The table below lists the distance to the site's neighbours and change in volume per atom of 6 lithium-doped crystals that contain indium. All values were calculated with PET-OMat-S in UPET 0.3.1.

```
crystal   crystal structure                                                             defect  mean distance to neighbours (Å)  change in volume (%)
MgIn                   Cmmm  Li-doped, −2% biaxial strain in the (110) plane, cell of 32 atoms                             3.17                -0.979
In2CoAu2               P3m1                                         Li-doped, cell of 30 atoms                             2.84                -0.828
Mg6InAg              P4/mmm                                         Li-doped, cell of 32 atoms                             3.14                -0.702
InGaZnO4                R3m                                         Li-doped, cell of 49 atoms                             2.10                -0.056
ZnIn2S4              spinel                                         Li-doped, cell of 28 atoms                             2.46                 0.973
In2Au          antifluorite                                         Li-doped, cell of 24 atoms                             2.83                 1.309
```

- Of all the crystals in the table, Li-doped In2Au has the largest change in volume per atom, 1.309 %, and Li-doped MgIn has the smallest, -0.979 %.
- As a general tendency, the distance to the site's neighbours is smaller where the change in volume per atom is larger.
- Here is one case that does not fit: the change in volume per atom is 1.309 % for Li-doped In2Au and -0.056 % for Li-doped InGaZnO4, while the distance to the site's neighbours is 2.83 Å for Li-doped In2Au and 2.10 Å for Li-doped InGaZnO4, so Li-doped In2Au has the larger distance to the site's neighbours of the two.